### Computed mean nearest-neighbour distance, formation energy and band gap for crystals that contain aluminium

Using r2SCAN+rVV10 as implemented in the unnamed plane-wave code, we computed the mean nearest-neighbour distance, formation energy and band gap of 17 crystals that contain aluminium. The table below summarizes these values.

```
crystal             structure  mean nearest-neighbour distance (Å)  formation energy (eV/atom)  band gap (eV)
ScAlN2                 Pna2_1                               1.9298                       −1.79           3.39
MgAlGaO4                 Imma                               1.9323                       −2.86           4.79
Al2GaAs3               Cmc2_1                               2.4473                       −0.54           1.64
Ti2AlMo               Heusler                               2.7371                       −0.36           0.00
Al3O4                    Imma                               1.9000                       −2.83           0.00
Al4Ga2Sb3N3              P3m1                               2.2068                       −0.40           0.00
Al5Ir                  I4/mcm                               2.5604                       −0.47           0.00
SrZrAl2O6              P4/mmm                               1.9749                       −3.30           2.13
AlB5PN5                  P3m1                               1.6240                       −0.57           0.00
AlGa3In2Sb6              P3m1                               2.6821                       −0.17           0.00
LaAlO3       cubic perovskite                               2.0452                       −3.70           3.99
Al3GaSbN3                P3m1                               2.0077                       −1.05           0.00
Al2O3                     R3m                               1.8619                       −3.26           5.06
Al3As2P                  Imm2                               2.3981                       −0.65           1.73
Al3Pt2                  P-3m1                               2.5099                       −1.06           0.00
TaAlO4                     Pc                               1.8625                       −3.23           3.79
Sc4AlN5                  Immm                               2.1724                       −2.05           0.60
```

The mean nearest-neighbour distance and the formation energy largely move together, so a larger mean nearest-neighbour distance mostly comes with a higher formation energy. The trend does not hold for LaAlO3 and AlB5PN5. Although the mean nearest-neighbour distance of LaAlO3, 2.0452 Å, is larger than that of AlB5PN5, 1.6240 Å, its formation energy is lower, at −3.70 eV/atom against −0.57 eV/atom. With an almost equal mean nearest-neighbour distance, 1.9749 Å for SrZrAl2O6 and 2.0077 Å for Al3GaSbN3, the two crystals still differ clearly in their formation energy: −3.30 eV/atom against −1.05 eV/atom. The values of the mean nearest-neighbour distance span from 1.6240 Å, found for AlB5PN5, to 2.7371 Å, found for Ti2AlMo.

Calculations of this kind do not show whether all of these crystals can be made, and some of them exist only on paper.